## Crystals of space group P3m1 that contain carbon: minimum direct gaps

For 10 crystals of space group P3m1 that contain carbon, the table reports the minimum direct gaps. These are calculated values: GPAW was used with HSE06@PBE throughout. The crystal structures had been relaxed with LDA before these calculations were made. The column with the mean atomic mass is derived from the formula of each crystal rather than calculated.

```
crystal	mean atomic mass (u)	minimum direct gap (eV)
Si5GeC6	23.76	4.1
SiC	20.05	4.2
Si7SnC8	25.71	3.3
HfSi7C8	29.45	2.2
Si5SnC6	27.60	3.4
HfSiC2	57.65	2.1
ZrSi5C6	25.31	1.4
ZrSi7C8	23.99	1.9
HfC	95.25	1.4
Si7GeC8	22.83	3.9
```

Although Si5GeC6 and ZrSi7C8 are almost equal in mean atomic mass (23.76 u against 23.99 u), the minimum direct gap of Si5GeC6 is 4.1 eV and that of ZrSi7C8 is 1.9 eV. In most cases, a crystal whose mean atomic mass is higher has a minimum direct gap that is smaller, although there are exceptions.

Not every pair follows the trend. HfSi7C8, whose mean atomic mass is higher than that of ZrSi5C6 (29.45 u versus 25.31 u), has a minimum direct gap of 2.2 eV, which is larger than the 1.4 eV found for ZrSi5C6. Likewise, Si5SnC6 has a higher mean atomic mass than ZrSi7C8 (27.60 u and 23.99 u), yet the minimum direct gap of Si5SnC6 (3.4 eV) is larger than the minimum direct gap of ZrSi7C8 (1.9 eV).